### The elastic constant C11 and volume per atom of crystals of two elements

For 14 crystals of two elements I calculated the elastic constant C11 and volume per atom with PET-MAD-S 1.6, using UPET, and the following table sets out the results.

| crystal | structure | C11 (GPa) | volume per atom (Å³) |
|---|---|---|---|
| In2O | Pn-3m | 89.5 | 20.649 |
| Si7Ge3 | R3m | 157.5 | 20.877 |
| AlSb | zinc blende | 74.2 | 29.557 |
| YAl | CsCl type | 86.2 | 23.434 |
| OsO3 | ReO3 type | 561.1 | 12.990 |
| GaP | zinc blende | 122.8 | 20.221 |
| InSe | rock salt | 86.7 | 25.232 |
| NbP | rock salt | 338.9 | 16.340 |
| LaTe | rock salt | 142.0 | 33.548 |
| TiAl5 | P-3m1 | 121.3 | 16.177 |
| InI | CsCl type | 33.0 | 37.732 |
| GaAs | rock salt | 166.2 | 18.866 |
| SnPb3 | P-4m2 | 54.9 | 39.754 |
| SiC | rock salt | 444.0 | 8.206 |

- If I compare two crystals from the table, the one with the higher elastic constant C11 more often than not has the smaller volume per atom.
- I would point to Si7Ge3 and TiAl5 as a case that goes against this. Although Si7Ge3 has the higher elastic constant C11 (157.5 GPa, compared with 121.3 GPa), its volume per atom (20.877 Å³) is larger than that of TiAl5 (16.177 Å³).
- Likewise, LaTe has a higher elastic constant C11 than In2O, at 142.0 GPa compared with 89.5 GPa, while its volume per atom, 33.548 Å³, is larger than that of In2O, which is 20.649 Å³.
- Of the crystals in the table, SnPb3 has the largest volume per atom (39.754 Å³) and SiC the smallest (8.206 Å³).